Crystals of space group Fmmm that contain tungsten: density, lattice parameter a and formation energy

The table below lists the density, lattice parameter a and formation energy of 17 crystals of space group Fmmm that contain tungsten, calculated with PET-OMat-S in UPET. The mean atomic mass is not a result of the calculations. It follows directly from the chemical formula.

| crystal | density (g/cm³) | a (Å) | mean atomic mass (u) | formation energy (eV/atom) |
|---|---|---|---|---|
| TaW2Si6 | 9.43 | 4.5971 | 79.7 | -0.3450 |
| Nb6W | 9.80 | 3.2863 | 105.9 | -0.0036 |
| WMo6 | 11.37 | 3.1641 | 108.5 | -0.0019 |
| FeWB | 12.55 | 4.6231 | 83.5 | -0.1080 |
| W2Mo3 | 13.65 | 3.1713 | 131.1 | -0.0020 |
| AlW2 | 13.84 | 3.1757 | 131.6 | 0.0122 |
| Ta2WMo2 | 14.60 | 3.2166 | 147.5 | -0.0753 |
| W4Mo3 | 15.16 | 3.1746 | 146.2 | -0.0067 |
| NbW2 | 15.19 | 3.2175 | 153.5 | -0.0416 |
| W5Mo2 | 16.41 | 3.1782 | 158.7 | -0.0047 |
| Ta6W | 16.81 | 3.2826 | 181.4 | -0.0133 |
| AgW4 | 17.04 | 3.1888 | 168.6 | 0.2559 |
| NbW6 | 17.27 | 3.1987 | 170.8 | -0.0210 |
| W6Mo | 17.65 | 3.1817 | 171.3 | -0.0028 |
| Ta2W3 | 17.94 | 3.2245 | 182.7 | -0.0410 |
| TaW2 | 18.12 | 3.2207 | 182.9 | -0.0651 |
| TaW4 | 18.43 | 3.2064 | 183.3 | -0.0450 |

Crystals with a larger lattice parameter a tend to have a lower formation energy. Compare Nb6W and TaW4: the lattice parameter a is 3.2863 Å for Nb6W and 3.2064 Å for TaW4, so Nb6W has the larger lattice parameter a. Its formation energy, however, is higher: -0.0036 eV/atom against -0.0450 eV/atom. Another counterexample follows from the values for Ta6W and Ta2WMo2. The lattice parameter a is 3.2826 Å for Ta6W and 3.2166 Å for Ta2WMo2, and the formation energy is -0.0133 eV/atom for Ta6W and -0.0753 eV/atom for Ta2WMo2, so Ta6W has the larger lattice parameter a but its formation energy is higher.